# Density, band gap and lattice parameter a computed for crystals of space group P3m1 that contain sulfur

Below are calculated values of the density, band gap and lattice parameter a for 13 crystals of space group P3m1 that contain sulfur, obtained with WC in SIESTA 5.4.2. The mean atomic mass listed in the table is taken from the formula rather than from the calculations.

\begin{tabular}{lrrrr}
\hline
crystal & density (g/cm³) & mean atomic mass (u) & band gap (eV) & a (Å) \\
\hline
Mg2SeS & 2.7 & 39.91 & 2.6 & 4.14 \\
MgZnS2 & 3.0 & 38.45 & 2.5 & 3.93 \\
AlAgS2 & 4.5 & 49.74 & 1.7 & 3.51 \\
MgZn2CdS4 & 3.8 & 49.46 & 1.7 & 3.94 \\
MgZnSeS & 3.6 & 50.18 & 1.7 & 4.01 \\
Zn8Se3S5 & 4.7 & 57.52 & 1.6 & 3.85 \\
CdZnS2 & 4.5 & 60.48 & 1.5 & 3.96 \\
LuCuS2 & 6.6 & 75.66 & 1.2 & 3.82 \\
Be3Cd3Se5S & 5.1 & 65.93 & 0.9 & 3.88 \\
Ca3SiS & 2.2 & 36.08 & 0.8 & 4.60 \\
ZnCdSeS & 5.0 & 72.21 & 0.7 & 4.04 \\
Zn3Hg3SeS5 & 6.2 & 86.43 & 0.0 & 4.00 \\
Sn2SeS & 5.4 & 87.11 & 0.0 & 4.03 \\
\hline
\end{tabular}

Averaged over the 4 crystals that contain magnesium, the band gap is 2.1 eV, whereas the remaining crystals average 0.9 eV. As a rule, though not in every case, the crystals with a higher mean atomic mass are those with a smaller band gap. MgZnSeS and Ca3SiS run against this tendency. Although the mean atomic mass of MgZnSeS is higher, 50.18 u as against 36.08 u, its band gap (1.7 eV) is larger than that of Ca3SiS (0.8 eV).